Here we look at 16 crystals of space group I4/m. Their minimum direct gap, formation energy and effective electron mass, given in the table, come from calculations with PBEsol carried out in VASP. The mean atomic mass is simply obtained from the formula of each crystal, not from the calculations.

```
crystal    mean atomic mass (u)  minimum direct gap (eV)  formation energy (eV/atom)  electron mass (mₑ)
Sc2ZnGeO6                  32.4                      1.8                     -2.3415                1.66
Sr2NbAlO6                  39.1                      3.0                     -3.1465                0.86
Ca2ZrHfO6                  44.6                      3.9                     -3.4062                0.85
Zr4HfO10                   46.9                      3.6                     -3.5415                0.79
Sr2ZrHfO6                  54.1                      3.9                     -3.4556                0.66
Ca2ScSbO6                  34.3                      3.8                     -2.7838                0.61
Lu2AlBiO6                  68.2                      2.0                     -2.4666                0.52
Sr2NbSbO6                  48.6                      1.2                     -2.5561                0.47
HfSnO3                     69.0                      1.5                     -2.5848                0.41
HfGe2SnO6                  53.8                      1.9                     -1.8233                0.40
HfPbO3                     86.7                      2.3                     -2.5803                0.38
Lu2YAlO6                   56.2                      3.0                     -3.2040                0.35
Sr2ZnTeO6                  46.4                      1.7                     -2.1211                0.35
LaLu2AlO6                  61.2                      2.3                     -2.9796                0.34
Mg2ZrHfO6                  41.4                      2.0                     -2.9201                0.33
Mg2HfSnO6                  44.2                      2.2                     -2.4275                0.30
```

A similar formation energy does not guarantee a similar minimum direct gap. For Sr2NbSbO6 and HfPbO3 the formation energy is -2.5561 eV/atom and -2.5803 eV/atom, but the minimum direct gap is 1.2 eV and 2.3 eV. The formation energy and the minimum direct gap tend to move in opposite directions: where the formation energy is higher, the minimum direct gap is usually smaller. A case that runs against it is HfGe2SnO6, whose formation energy of -1.8233 eV/atom exceeds the -2.5561 eV/atom of Sr2NbSbO6, while its minimum direct gap of 1.9 eV is larger than the value for Sr2NbSbO6, 1.2 eV. The 4 crystals that contain zirconium have a mean minimum direct gap of 3.4 eV, while the others average 2.2 eV.